# Volume per atom and density across crystals of space group Pm-3m

This table holds calculated values of the volume per atom and density for 17 crystals of space group Pm-3m. The calculations were done in the unnamed code at the PBE level. The mean atomic mass follows from the formula and does not depend on the calculations.

```
crystal  volume per atom (Å³)  density (g/cm³)  mean atomic mass (u)
Ba3MgCd                 58.10              3.1                   110
Ba3AlP                  47.01              3.3                    94
Sn4Te                   39.91              5.0                   120
Y4I                     36.34              4.4                    97
KGe3Pb                  35.27              4.4                    93
Bi4Se3                  32.76              7.8                   153
In                      29.64              6.4                   115
Zn                      18.18              6.0                    65
Y3BO4                   14.77              4.8                    43
Al3TeO4                 14.40              3.9                    34
In2O3                   14.21              6.5                    56
TiC                     12.84              3.9                    30
Hf3TiN3                 12.79             11.6                    89
Co4F                    12.20              6.9                    51
AlFe3B                  10.79              6.3                    41
MgZn3O4                 10.03              5.9                    36
Hf3H8                    9.17              8.9                    49
```

Crystals with a larger volume per atom mostly have a higher mean atomic mass as well, although this is a tendency rather than a strict rule. Not every pair follows this. Although TiC has a larger volume per atom than Hf3H8 (12.84 Å³ against 9.17 Å³), its mean atomic mass is lower (30 u against 49 u).

Ba3MgCd has the largest volume per atom of the table, 58.10 Å³. At the other end is Hf3H8, with 9.17 Å³. The mean volume per atom is 13.35 Å³ among the 4 crystals that contain oxygen and 27.31 Å³ among the rest. The volume per atom of TiC (12.84 Å³) is close to that of Hf3TiN3 (12.79 Å³). Their mean atomic mass, however, is quite different, 30 u for TiC and 89 u for Hf3TiN3.